Calculated maximum zone-centre phonon frequency without LO shift, elastic constant C12, transverse speed of sound and lattice parameter c for crystals of space group I4_1md that contain nitrogen

For 6 crystals of space group I4_1md that contain nitrogen, the table gives the maximum zone-centre phonon frequency without LO shift, elastic constant C12, transverse speed of sound and lattice parameter c calculated with PET-OMat-S in UPET.

```
crystal  max. phonon at Γ, no LO shift (cm⁻¹)  C12 (GPa)  transverse speed of sound (km/s)    c (Å)
TiWN                                      628     183.12                             2.712   8.2951
TiMoN                                     612     160.85                             3.272   8.4258
TiNbCN                                    637     133.65                             5.028   8.8463
HfNbCN                                    609     122.58                             3.824   9.1415
ZrNbCN                                    603     120.61                             4.610   9.1806
NbN                                       556     176.18                             5.049  10.4007
```

With 637 cm⁻¹, TiNbCN has the highest maximum zone-centre phonon frequency without LO shift listed, while NbN has the lowest at 556 cm⁻¹. The table shows a tendency for a larger lattice parameter c to go along with a lower maximum zone-centre phonon frequency without LO shift. Not every pair follows this. For TiNbCN, the lattice parameter c is larger than for TiWN (8.8463 Å against 8.2951 Å), but the maximum zone-centre phonon frequency without LO shift is higher (637 cm⁻¹ against 628 cm⁻¹). Down the group, with all else equal, the maximum zone-centre phonon frequency without LO shift shows no steady trend: TiNbCN 637 cm⁻¹, ZrNbCN 603 cm⁻¹, HfNbCN 609 cm⁻¹.